Crystals of space group Pmm2: maximum zone-centre phonon frequency without LO shift, minimum optical phonon frequency and formation energy

For 9 crystals of space group Pmm2, the maximum zone-centre phonon frequency without LO shift, minimum optical phonon frequency and formation energy below were computed with PBEsol using VASP.

| crystal | max. phonon at Γ, no LO shift (cm⁻¹) | min. optical phonon at Γ (cm⁻¹) | formation energy (eV/atom) |
|---|---|---|---|
| ZrHfTi2N4 | 685 | 153.1 | -1.85 |
| ZrHfTeO3 | 614 | 42.2 | -2.73 |
| ZrHfSO3 | 612 | 67.4 | -2.92 |
| TaGaCd2P4 | 398 | 34.7 | -0.06 |
| Al5InAs6 | 375 | 48.8 | -0.39 |
| AlGaIn2As4 | 338 | 53.0 | -0.27 |
| CoNi2Cu | 290 | 138.0 | 0.06 |
| V3Zn | 279 | -143.4 | 0.11 |
| Re3Mo | 237 | 88.9 | 0.13 |

In most pairs of crystals, the one with the higher formation energy has the lower maximum zone-centre phonon frequency without LO shift. ZrHfTi2N4 goes against this: its formation energy is higher than that of ZrHfSO3 (-1.85 eV/atom against -2.92 eV/atom), yet its maximum zone-centre phonon frequency without LO shift is higher (685 cm⁻¹ against 612 cm⁻¹). The 3 crystals that contain zirconium average -2.50 eV/atom in formation energy, the others -0.07 eV/atom. Any negative phonon frequency in the table is an imaginary one, and its presence means that this form of the structure is not stable.